## Crystals of three elements, computed density of states near the Fermi level and degree of spin polarisation near the Fermi level

This table holds calculated density of states near the Fermi level and degree of spin polarisation near the Fermi level for 12 crystals of three elements. The calculations used vdW-DF-cx as implemented in SIESTA.

| crystal | structure | DOS within 0.2 eV of the Fermi level (states/eV per atom) | degree of spin polarisation (%) |
|---|---|---|---|
| LiIrF6 | R-3 | 0.794 | 99.9 |
| VGe2Sn | P-4m2 | 0.715 | 88.4 |
| VMoCl6 | P-31m | 0.632 | 79.7 |
| VCrTe4 | P2/m | 0.753 | 68.6 |
| Fe6NiPt | P4/mmm | 0.931 | 59.8 |
| Cr4Te3Se | P4mm | 0.804 | 56.4 |
| VSnS4 | P2/m | 0.440 | 49.2 |
| Fe2NiPt | Pmmm | 0.628 | 45.7 |
| VAlBi | P3_112 | 0.628 | 33.0 |
| NbCr2N3 | Immm | 0.330 | 17.3 |
| CoW6Mo | P-6m2 | 1.280 | 9.0 |
| NiPS3 | C2/m | 0.664 | 6.5 |

No clear relation between the degree of spin polarisation near the Fermi level and the density of states near the Fermi level is seen in this table.